**Table of outward shift of the neighbours and maximum shift of a host atom for point defects in crystals that contain tellurium**

Below are the outward shift of the neighbours and maximum shift of a host atom of 13 point defects in crystals that contain tellurium. All values were calculated with LDA using CP2K.

| crystal | crystal structure | defect | mean outward shift of neighbours (Å) | max. shift of a host atom (Å) |
|---|---|---|---|---|
| In2TeSe | Pmn2_1 | In vacancy (site 1 of 4), cell of 31 atoms | -0.364 | 1.65 |
| TlBiTeSe | R3m | Te-on-Tl antisite, cell of 28 atoms | -0.080 | 0.43 |
| SnBi4Te7 | P-3m1 | Bi-on-Te antisite (site 1 of 4), cell of 36 atoms | -0.034 | 0.04 |
| SnPbTe2 | R-3m | Te-on-Pb antisite, cell of 28 atoms | -0.028 | 0.11 |
| Pb5Te4Se | I4/mmm | Pb-on-Te antisite (site 1 of 2), cell of 30 atoms | -0.017 | 0.21 |
| ZnCd2Hg3Te6 | P3m1 | Cd-on-Hg antisite (site 2 of 3), cell of 36 atoms | -0.005 | 0.01 |
| PbTe | rock salt | Te-on-Pb antisite, cell of 32 atoms | 0.023 | 0.02 |
| Al4Te2SeS | P3m1 | Se-on-S antisite, cell of 32 atoms | 0.059 | 0.06 |
| Ge3TeSeS | P3m1 | Te-on-Se antisite, cell of 24 atoms | 0.081 | 0.11 |
| BiSb3Te3Se3 | Cm | Sb vacancy (next to 4 Se and 2 Te), cell of 29 atoms | 0.088 | 0.44 |
| CdPb3Te2Se2 | R-3m | Te-on-Se antisite, cell of 32 atoms | 0.091 | 0.11 |
| Zn2TeSe | R3m | Te-on-Se antisite, +0.5% biaxial strain in the (0001) plane, cell of 28 atoms | 0.134 | 0.15 |
| CdTe | zinc blende | Te-on-Cd antisite, cell of 32 atoms | 0.174 | 0.31 |

For this set of crystals, maximum shift of a host atom and outward shift of the neighbours vary without any clear connection. The largest outward shift of the neighbours in the table belongs to the Te-on-Cd antisite in CdTe (0.174 Å), the smallest to the In vacancy in In2TeSe (-0.364 Å).